Values of bulk modulus, mean nearest-neighbour distance and transverse speed of sound in crystals that contain manganese

The table lists the bulk modulus, mean nearest-neighbour distance and transverse speed of sound of 9 crystals that contain manganese. All values come from calculations with SevenNet-l3i5 in SevenNet 0.13.0.

```
crystal         structure  bulk modulus (GPa)  mean nearest-neighbour distance (Å)  transverse speed of sound (km/s)
MnCoNi6              Amm2               178.3                                 2.47                             3.123
MnZn3          Cu3Au type               100.6                                 2.70                             1.828
Mn2CoNi              P2/m               263.2                                 2.45                             3.871
MnFeCo2Ni2Pd2        Pmmm               162.6                                 2.56                             2.730
MnCo9Pt2            P-3m1               184.0                                 2.51                             2.808
La2MnSiO6             P-1               158.2                                 1.98                             2.653
TiMnGa2              Cmmm                99.1                                 2.68                             2.406
V2MnRu             P4/mmm               303.9                                 2.54                             2.983
MnCoB2             P2_1/m               265.2                                 1.96                             3.949
```

At 303.9 GPa, the bulk modulus of V2MnRu is the highest in the table. The lowest bulk modulus belongs to TiMnGa2, with 99.1 GPa. In most pairs of crystals, the one with the higher bulk modulus also has the higher transverse speed of sound. One exception involves V2MnRu and Mn2CoNi. The bulk modulus of V2MnRu (303.9 GPa) exceeds that of Mn2CoNi (263.2 GPa), while its transverse speed of sound (2.983 km/s) is lower than that of Mn2CoNi (3.871 km/s).